The table below lists the maximum atomic spin moment and gap between filled and empty levels of 15 arsenic-doped crystals that contain selenium, which we calculate with r2SCAN in VASP.

| crystal | crystal structure | defect | max. spin moment of an atom (μB) | gap between filled and empty levels (eV) |
|---|---|---|---|---|
| ZnCdSe2 | P3m1 | As-doped, cell of 36 atoms | 0.23 | 0.00 |
| BiSeO | I4/mmm | As-doped, cell of 30 atoms | 0.18 | 0.00 |
| Li2Se | antifluorite | As-doped, cell of 48 atoms | 0.29 | 0.00 |
| Al2Se3 | R3 | As-doped, cell of 40 atoms | 0.07 | 0.00 |
| Cd3Se2S | Cm | As-doped, cell of 36 atoms | 0.28 | 0.10 |
| GaSe | – | As-doped, sheet, cell of 36 atoms | 0.24 | 0.37 |
| Mg2TeSe | Pmn2_1 | As-doped, cell of 32 atoms | 0.30 | 0.39 |
| PtSn3SeS7 | R3m | As-doped, cell of 48 atoms | 0.29 | 0.41 |
| Mg2SeS | P3m1 | As-doped, cell of 32 atoms | 0.32 | 0.43 |
| Mg2Cd3Se4S | Imm2 | As-doped, cell of 30 atoms | 0.32 | 0.47 |
| Mg2CdSe3 | Cc | As-doped, cell of 36 atoms | 0.32 | 0.52 |
| In2Se3 | – | As-doped, sheet, cell of 30 atoms | 0.29 | 0.56 |
| MgCdSeS | Pmm2 | As-doped, cell of 32 atoms | 0.32 | 0.59 |
| Na2MgSe2 | Ibam | As-doped, cell of 30 atoms | 0.34 | 0.63 |
| Mg3TeSeS | Imm2 | As-doped, cell of 30 atoms | 0.34 | 0.69 |

For the 7 crystals that contain magnesium, the mean maximum atomic spin moment is 0.32 μB. For all others it is 0.23 μB. The table shows a tendency for maximum atomic spin moment and gap between filled and empty levels to rise together. Compare As-doped Li2Se with As-doped GaSe: As-doped Li2Se has the larger maximum atomic spin moment, 0.29 μB against 0.24 μB, while its gap between filled and empty levels of 0.00 eV is smaller than the 0.37 eV of As-doped GaSe.